# A table of crystals of space group I4mm that contain germanium with their Debye temperature and lattice parameter a

The table below listed the Debye temperature and lattice parameter a of 7 crystals of space group I4mm that contain germanium, all calculated with PET-MAD-S 1.6 in UPET 0.3.1.

| crystal | elastic Debye temperature (K) | a (Å) |
|---|---|---|
| SrPd2GeAs | 259.0 | 4.40 |
| W2MoSi3Ge3 | 537.9 | 3.26 |
| WSiGe | 501.5 | 3.26 |
| NbW2Si5Ge | 572.2 | 3.24 |
| W2MoSi5Ge | 587.0 | 3.22 |
| TiW2Si5Ge | 560.3 | 3.21 |
| VSiGe | 623.2 | 3.18 |

- In this set, the Debye temperature ranged from 259.0 K for SrPd2GeAs to 623.2 K for VSiGe.
- As a rule, though not without exceptions, the crystals with the higher Debye temperature were those with the smaller lattice parameter a.
- This did not hold for NbW2Si5Ge and TiW2Si5Ge. Although the Debye temperature was higher for NbW2Si5Ge (572.2 K) than for TiW2Si5Ge (560.3 K), the lattice parameter a of NbW2Si5Ge (3.24 Å) was larger than that of TiW2Si5Ge (3.21 Å).